This table gives calculated minimum direct gap, ionisation energy, surface energy and mean nearest-neighbour distance for 12 films with (0001) faces. The calculations used PBEsol and were run in VASP.

\begin{tabular}{lrrrrrr}
\hline
crystal & crystal structure & film & minimum direct gap (eV) & ionisation energy (eV) & surface energy (J/m²) & mean nearest-neighbour distance (Å) \\
\hline
K3Sb(0001) & P6\_3/mmc & 5.3 Å & 0.63 & 2.32 & 0.20 & 3.53 \\
RbSn3(0001) & P6\_3/mmc & 10.7 Å & 0.35 & 3.59 & 0.28 & 3.21 \\
YbMg2Sb2(0001) & P-3m1 & 22.2 Å & 1.62 & 3.80 & 0.59 & 2.88 \\
Na3P(0001) & P6\_3/mmc & 8.8 Å & 0.51 & 2.66 & 0.35 & 2.88 \\
CaMg2Sb2(0001) & P-3m1 & 14.9 Å & 1.64 & 3.91 & 0.59 & 2.88 \\
Li3Bi(0001) & P6\_3/mmc & 8.5 Å & 0.95 & 3.03 & 0.37 & 2.71 \\
Lu2O3(0001) & P-3m1 & 17.2 Å & 3.65 & 6.46 & 0.87 & 2.22 \\
Ga2O3(0001) & R-3c & 13.4 Å & 2.81 & 6.94 & 1.11 & 1.89 \\
AlGaO3(0001) & R-3 & 13.3 Å & 3.75 & 6.65 & 1.12 & 1.86 \\
AlCoO3(0001) & R-3 & 12.9 Å & 0.83 & 5.86 & 1.64 & 1.83 \\
SiO2(0001) & P3\_221 & 16.4 Å & 3.83 & 8.36 & 2.40 & 1.61 \\
CO2(0001) & P3\_121 & 4.6 Å & 5.58 & 9.25 & -0.73 & 1.29 \\
\hline
\end{tabular}

At 5.58 eV, CO2(0001) has the largest minimum direct gap in the table, and RbSn3(0001), at 0.35 eV, has the smallest. As a rule, though with some exceptions, the ionisation energy is higher for crystals whose minimum direct gap is larger. Compared with RbSn3(0001), K3Sb(0001) has a larger minimum direct gap (0.63 eV versus 0.35 eV) but a lower ionisation energy (2.32 eV versus 3.59 eV), contrary to the general pattern. YbMg2Sb2(0001) likewise departs from the trend. Its minimum direct gap (1.62 eV) is larger than that of AlCoO3(0001) (0.83 eV), while its ionisation energy, at 3.80 eV, is lower than the 5.86 eV of AlCoO3(0001). For the 6 crystals that contain oxygen, the mean minimum direct gap comes to 3.41 eV, whereas the other crystals average 0.95 eV.